Net spin moment per atom and work function across a set of films with (001) faces

For 9 films with (001) faces, the table gives net spin moment per atom and work function as calculated with rev-vdW-DF2 in VASP 6.6.1. The crystal structures were relaxed beforehand with another method, PBEsol.

| crystal | crystal structure | film | net moment per atom (μB) | work function (eV) |
|---|---|---|---|---|
| Co(001) | fcc | 12.1 Å | 1.64 | 4.96 |
| CoNi(001) | Fd-3m | 3.5 Å | 1.26 | 5.02 |
| Co3Ni2Pt(001) | – | 10 Å, Co at the surface | 1.18 | 4.98 |
| Co2Cu(001) | P2/m | 12.1 Å | 1.09 | 5.17 |
| Co2Ni2PtRu(001) | – | 10 Å, Ru at the surface | 1.04 | 5.16 |
| MnAs(001) | Pnma | 8.9 Å | 1.01 | 4.88 |
| FeB(001) | Pnma | 9.9 Å | 0.76 | 5.02 |
| MnB(001) | Pnma | 6.1 Å | 0.75 | 5.05 |
| CrB(001) | Cmcm | 7.2 Å | 0.26 | 5.00 |

Across the table, the net spin moment per atom and the work function vary without a clear connection. At the top of the range, Co2Cu(001) reaches a work function of 5.17 eV. At the bottom stands MnAs(001) with 4.88 eV.